## Computed minimum direct gaps of some crystals of three elements

Here we compare 11 crystals of three elements by their minimum direct gaps. The values are not measured but calculated, with PBE+U in Quantum ESPRESSO 7.5. All structures had first been relaxed with PBE, and the calculations were then done on them. The column for mean atomic mass is included for comparison. It is fixed by the formula rather than obtained from the calculations.

| crystal | mean atomic mass (u) | minimum direct gap (eV) |
|---|---|---|
| Ca2SiO4 (I4/mmm) | 24.61 | 5.138 |
| Mg2SiO4 (I4/mmm) | 20.10 | 4.310 |
| HfTi3O8 (P2) | 37.51 | 2.999 |
| SiGeO4 (Cmmm) | 27.45 | 2.741 |
| Ti3Bi4O12 (C2/m) | 61.66 | 2.592 |
| HfTi3O8 (Immm) | 37.51 | 2.273 |
| SrCu2O2 (I4_1/amd) | 49.34 | 2.243 |
| Mn2PI (Cm) | 66.94 | 2.012 |
| MgZnO2 (R3m) | 30.42 | 1.776 |
| Mg3HgS4 (Cm) | 50.22 | 1.647 |
| TaSbO5 (P2/m) | 54.67 | 1.226 |

As a rule, though not always, the crystals whose minimum direct gap is larger are those whose mean atomic mass is lower. The tendency has exceptions. One is Ti3Bi4O12, which has a larger minimum direct gap than MgZnO2 (2.592 eV against 1.776 eV) but a mean atomic mass of 61.66 u, higher than the 30.42 u of MgZnO2.